# Crystals that contain fluorine and their calculated density, mean nearest-neighbour distance and band gap

What you see in the table are the density, mean nearest-neighbour distance and band gap of 17 crystals that contain fluorine, calculated with vdW-DF-cx using SIESTA. The mean atomic mass is not a calculated result. It follows directly from the formula.

| crystal | structure | density (g/cm³) | mean nearest-neighbour distance (Å) | band gap (eV) | mean atomic mass (u) |
|---|---|---|---|---|---|
| BaSrF4 | P4/nmm | 4.6 | 2.580 | 6.698 | 50.2 |
| KNaF2 | R-3m | 2.6 | 2.480 | 6.176 | 25.0 |
| Ca3CdF8 | Pm-3m | 4.0 | 2.352 | 5.125 | 32.1 |
| Ca3MgF8 | Pm-3m | 3.2 | 2.270 | 6.567 | 24.7 |
| Na2AgPdF6 | Fm-3m | 4.0 | 2.263 | 0.000 | 37.4 |
| WMoN2F2 | P-6m2 | 8.0 | 2.143 | 0.000 | 57.6 |
| PbF4 | I4/mmm | 6.1 | 2.090 | 1.427 | 56.6 |
| AgAuF4 | I4/mcm | 7.1 | 2.072 | 0.609 | 63.5 |
| GaCuF4 | R-3m | 5.2 | 2.068 | 0.000 | 34.9 |
| SnF4 | C2/c | 5.6 | 2.058 | 2.079 | 38.9 |
| NaLi4F5 | I4/mmm | 2.5 | 2.018 | 7.706 | 14.6 |
| SnF4 | I4/mmm | 4.7 | 1.991 | 2.654 | 38.9 |
| LiPtF6 | R-3 | 5.3 | 1.934 | 0.000 | 39.5 |
| TiF4 | I4/mmm | 3.3 | 1.853 | 2.973 | 24.8 |
| AlF3 | ReO3 type | 2.9 | 1.817 | 7.483 | 21.0 |
| AgSiF6 | P-1 | 4.4 | 1.778 | 0.000 | 31.2 |
| CF4 | C2/c | 2.3 | 1.352 | 10.700 | 17.6 |

- Group the crystals into those that contain silver, 3 of them, and the others. The mean band gap is 0.203 eV for the first group and 4.256 eV for the second.
- As a rough pattern, crystals with a larger band gap tend to have a lower density, though not every pair follows it.
- One pair that breaks the pattern is SnF4 (C2/c) and Na2AgPdF6. The band gap of SnF4 (C2/c) is 2.079 eV and that of Na2AgPdF6 is 0.000 eV, yet the density of SnF4 (C2/c), 5.6 g/cm³, is higher than the 4.0 g/cm³ of Na2AgPdF6.